Mean nearest-neighbour distances of crystals of space group Cm

We calculated the mean nearest-neighbour distances of 10 crystals of space group Cm with PET-MAD-S 1.6, using UPET, and collected the results in the table below. Unlike the other columns, the mean atomic mass needs no calculation. The formula gives it.

```
crystal,mean atomic mass (u),mean nearest-neighbour distance (Å)
Ge4Sn4Te7Se,109,2.84
Cd2TeSe,108,2.71
In4SbAs3,101,2.66
AlIn4Sb2P3,82,2.58
HfPt2TeSe3S2,111,2.51
GaInAs2,84,2.50
Al3Ga2SbP4,47,2.40
Si11Sn,36,2.37
AlGaInN3,42,1.95
Zr2TiGeO8,36,1.89
```

Crystals with a higher mean atomic mass tend to have a larger mean nearest-neighbour distance as well. HfPt2TeSe3S2 and Cd2TeSe are an exception. HfPt2TeSe3S2 has a higher mean atomic mass than Cd2TeSe (111 u and 108 u), but a smaller mean nearest-neighbour distance (2.51 Å and 2.71 Å). By mean nearest-neighbour distance, Ge4Sn4Te7Se comes out on top with 2.84 Å and Zr2TiGeO8 at the bottom with 1.89 Å.